### Computed values of density of states near the Fermi level and work function for films that contain germanium

GPAW calculations at the MS2 level were carried out for 16 films that contain germanium, and the resulting density of states near the Fermi level and work function are tabulated below. All crystal structures had first been relaxed with PBEsol before the values were calculated.

```
crystal         crystal structure                     film  DOS within 0.2 eV of the Fermi level (states/eV per atom)  work function (eV)
Ta3Si2Ge4(001)                 C2                   13.4 Å                                                      0.613                4.36
GeSb(001)               rock salt                   11.4 Å                                                      0.452                4.68
TaWSi3Ge(010)                Amm2                    9.2 Å                                                      0.523                4.32
CdGeTe2(100)                    –  12 Å, Cd at the surface                                                      0.305                4.63
CaNiGeH(100)               P4/nmm                    3.9 Å                                                      0.501                3.89
TiSiGe(100)                  Fdd2                    7.3 Å                                                      0.719                3.98
CoGe(100)                    C2/m                   11.4 Å                                                      0.578                4.57
Si2GeC(11-20)                P3m1                    5.1 Å                                                      0.417                5.02
AuGe2(311)               fluorite                    9.3 Å                                                      0.331                4.52
HfTiGe2(010)                 Amm2                    5.7 Å                                                      0.803                4.11
PdPtSiGe(010)              Pmc2_1                    6.1 Å                                                      0.433                4.33
SiGeSn2(010)                    –   8 Å, Sn at the surface                                                      0.382                4.28
Hf3Ge2(100)                P4/mbm                    7.1 Å                                                      1.035                3.94
TiGe2(100)                   Fddd                    5.0 Å                                                      0.687                4.00
GePb(0001)                      –  12 Å, Ge at the surface                                                      0.463                4.78
Si4GeC(11-20)                P3m1                    7.2 Å                                                      0.176                4.89
```

The density of states near the Fermi level is mostly lower where the work function is larger. This tendency is not followed by CoGe(100) and SiGeSn2(010). Although CoGe(100) has the larger work function (4.57 eV against 4.28 eV), its density of states near the Fermi level is higher (0.578 states/eV per atom against 0.382 states/eV per atom). A further exception is given by HfTiGe2(010) and CaNiGeH(100). The work function of HfTiGe2(010) (4.11 eV) is larger than that of CaNiGeH(100) (3.89 eV), yet the density of states near the Fermi level of HfTiGe2(010) (0.803 states/eV per atom) is higher than that of CaNiGeH(100) (0.501 states/eV per atom). The largest work function in the table is found for Si2GeC(11-20) (5.02 eV), the smallest for CaNiGeH(100) (3.89 eV). The mean work function amounts to 4.03 eV among the 3 crystals that contain titanium and to 4.48 eV among the rest.